## Computed band gaps of crystals of space group Cm

The band gaps of 11 crystals of space group Cm were calculated with PBE in Quantum ESPRESSO 7.5 and are gathered in the table that follows. No calculation lies behind the mean atomic mass, which is determined by the composition given in the formula.

| crystal | mean atomic mass (u) | band gap (eV) |
|---|---|---|
| Si2GeSnC2 | 45.3 | 0.00 |
| AlGa3As2P2 | 56.0 | 1.03 |
| Y3AlO6 | 39.0 | 3.39 |
| YScIn2N4 | 52.4 | 1.05 |
| Cu4AgPt | 92.9 | 0.00 |
| WMo7N8 | 60.5 | 0.00 |
| AlGa7N8 | 39.2 | 2.02 |
| Si7GeSn2 | 50.7 | 0.32 |
| Na2TaNbO6 | 41.6 | 2.27 |
| ZnIn4SnN6 | 60.6 | 0.00 |
| Mn2TeS | 67.4 | 0.00 |

As a rule, though with exceptions, a crystal whose mean atomic mass is higher has a smaller band gap. Compare AlGa3As2P2 with Si2GeSnC2. The former has the higher mean atomic mass, 56.0 u against 45.3 u, but its band gap is larger, 1.03 eV against 0.00 eV.